Debye temperature, Poisson's ratio and bulk modulus in crystals of space group Amm2

The table lists the Debye temperature, Poisson's ratio and bulk modulus of 8 crystals of space group Amm2, calculated with PET-OMat-S in UPET.

| crystal | elastic Debye temperature (K) | Poisson's ratio | bulk modulus (GPa) |
|---|---|---|---|
| MgCuO2 | 518.7 | 0.3079 | 122.7 |
| Al3GaSb3As | 284.2 | 0.2557 | 50.7 |
| TiPN3 | 692.0 | 0.3171 | 176.7 |
| Ta2MoCN2 | 541.2 | 0.2729 | 304.5 |
| Ti3Mn3InP | 391.5 | 0.3211 | 132.3 |
| Ti3VW2N6 | 643.9 | 0.2742 | 298.3 |
| La2Zn6Ge2Sn | 274.9 | 0.2723 | 65.9 |
| Mg4GaInAg2S8 | 274.4 | 0.3475 | 54.2 |

With 0.3475, Mg4GaInAg2S8 shows the highest Poisson's ratio of the crystals listed, whereas Al3GaSb3As shows the lowest Poisson's ratio, 0.2557. No clear relation between bulk modulus and Poisson's ratio is apparent in this table.